In the table, 14 crystals that contain carbon appear with their formation energy and bulk modulus. Each value was calculated with PET-OMat-S in UPET.

```
crystal,structure,formation energy (eV/atom),bulk modulus (GPa)
GeSn3C2,I-4m2,0.69,77.06
Si5Sn2C,Cmm2,0.33,81.14
NbSi2Ge2C,Imm2,0.27,100.28
VSnBC,P3m1,0.25,89.52
Si2SnC3,P6_3mc,0.23,168.90
Si3Ge6C,Cm,0.21,76.95
SrHfC4,C2/m,-0.01,104.85
TiSiC2,R3m,-0.07,171.97
ScInC3N6,Cm,-0.33,58.11
Ti2W2CN,I-4m2,-0.53,203.42
Ta3Nb2C5,C2/m,-0.60,302.18
NbMo2CN2,P-6m2,-0.64,339.16
HfTa3C4,C2/m,-0.76,290.72
V3CN2,C2/m,-0.85,293.85
```

On the whole, the formation energy was lower where the bulk modulus was higher. Comparing NbSi2Ge2C with ScInC3N6 gave a counterexample. The bulk modulus of NbSi2Ge2C, 100.28 GPa, was higher than that of ScInC3N6, 58.11 GPa, whereas its formation energy, 0.27 eV/atom, was higher than the -0.33 eV/atom found for ScInC3N6.